**Volume per atom, median optical transition energy and static permittivity of crystals that contain germanium**

I ran PBEsol calculations in VASP for 6 crystals that contain germanium. The table gives their volume per atom, median optical transition energy and static permittivity. The mean atomic mass column comes straight from the formula, not from any calculation.

| crystal | structure | volume per atom (Å³) | median optical transition energy (eV) | mean atomic mass (u) | static relative permittivity |
|---|---|---|---|---|---|
| SiGe6O8 | F-43m | 15.84 | 6.0 | 39 | 12.3 |
| SiGeO4 | I-4 | 15.47 | 11.2 | 27 | 4.5 |
| GeCO4 | I-4 | 11.03 | 10.7 | 25 | 6.1 |
| Li8GeSnO8 | Amm2 | 10.05 | 9.1 | 21 | 7.4 |
| ZnGeO3 | R-3 | 9.94 | 9.3 | 37 | 14.9 |
| ZnGeO3 | R3c | 9.58 | 9.0 | 37 | 18.5 |

The median optical transition energy ranges from 6.0 eV for SiGe6O8 to 11.2 eV for SiGeO4. Crystals with a higher static permittivity mostly have a lower median optical transition energy. It is a tendency, not a strict rule. ZnGeO3 (R-3) is one case that doesn't fit. Its static permittivity of 14.9 is higher than the 12.3 of SiGe6O8. Its median optical transition energy of 9.3 eV is higher than the 6.0 eV of SiGe6O8.